## Crystals that contain tellurium: longitudinal speed of sound, density and shear modulus

Below you find the longitudinal speed of sound, density and shear modulus of 16 crystals that contain tellurium. None of these values were measured. They were calculated with PET-OMat-S in UPET. The mean atomic mass was not computed by the program. It is simply worked out from the formula.

<table>
<tr><th>crystal</th><th>structure</th><th>mean atomic mass (u)</th><th>longitudinal speed of sound (km/s)</th><th>density (g/cm³)</th><th>shear modulus (GPa)</th></tr>
<tr><td>Mg7Te5Se2</td><td>R3m</td><td>69.0</td><td>3.849</td><td>3.551</td><td>12.3</td></tr>
<tr><td>Zn2TeS</td><td>R3m</td><td>72.6</td><td>4.089</td><td>4.862</td><td>22.9</td></tr>
<tr><td>GaCuTeS</td><td>Pm</td><td>73.2</td><td>2.623</td><td>4.499</td><td>7.1</td></tr>
<tr><td>Sn4TeSe2S5</td><td>Cm</td><td>76.7</td><td>3.639</td><td>4.811</td><td>21.4</td></tr>
<tr><td>In4TeSeS4</td><td>P1</td><td>79.4</td><td>3.889</td><td>5.214</td><td>15.3</td></tr>
<tr><td>Fe2TeSe</td><td>R-3m</td><td>79.6</td><td>4.902</td><td>8.023</td><td>45.5</td></tr>
<tr><td>CaY2TeSe3</td><td>Pm</td><td>83.2</td><td>3.949</td><td>4.540</td><td>24.6</td></tr>
<tr><td>Sr4TeSe3</td><td>Pm-3m</td><td>89.4</td><td>4.010</td><td>4.484</td><td>25.1</td></tr>
<tr><td>Mg3Zn2CdTe6</td><td>P31m</td><td>90.1</td><td>3.517</td><td>4.519</td><td>14.8</td></tr>
<tr><td>ScZr5GaTe2</td><td>Amm2</td><td>91.8</td><td>4.882</td><td>6.952</td><td>48.5</td></tr>
<tr><td>LiSbTe2</td><td>Imma</td><td>96.0</td><td>3.499</td><td>5.582</td><td>20.2</td></tr>
<tr><td>Zn4Hg2Te4SeS</td><td>C2</td><td>107.0</td><td>3.361</td><td>6.089</td><td>19.3</td></tr>
<tr><td>MgCd5Te5Se</td><td>Cm</td><td>108.6</td><td>3.225</td><td>5.180</td><td>13.2</td></tr>
<tr><td>ZnCd2Hg3Te3S3</td><td>Cm</td><td>114.2</td><td>3.118</td><td>6.245</td><td>15.1</td></tr>
<tr><td>CdCu2PbTe4</td><td>I-42m</td><td>119.6</td><td>3.087</td><td>6.231</td><td>13.3</td></tr>
<tr><td>CdTe</td><td>wurtzite</td><td>120.0</td><td>3.001</td><td>5.479</td><td>12.8</td></tr>
</table>

The longitudinal speed of sound is highest for Fe2TeSe. Its value is 4.902 km/s. The longitudinal speed of sound is lowest for GaCuTeS. Its value is 2.623 km/s. There is a tendency in the table. Crystals with a higher longitudinal speed of sound generally show a higher shear modulus. It holds for most crystals, but not necessarily for all. Here is one exception. The longitudinal speed of sound of Mg7Te5Se2 is 3.849 km/s, and that of ZnCd2Hg3Te3S3 is 3.118 km/s. So Mg7Te5Se2 has the higher longitudinal speed of sound. But the shear modulus of Mg7Te5Se2 is lower: 12.3 GPa, compared with 15.1 GPa for ZnCd2Hg3Te3S3.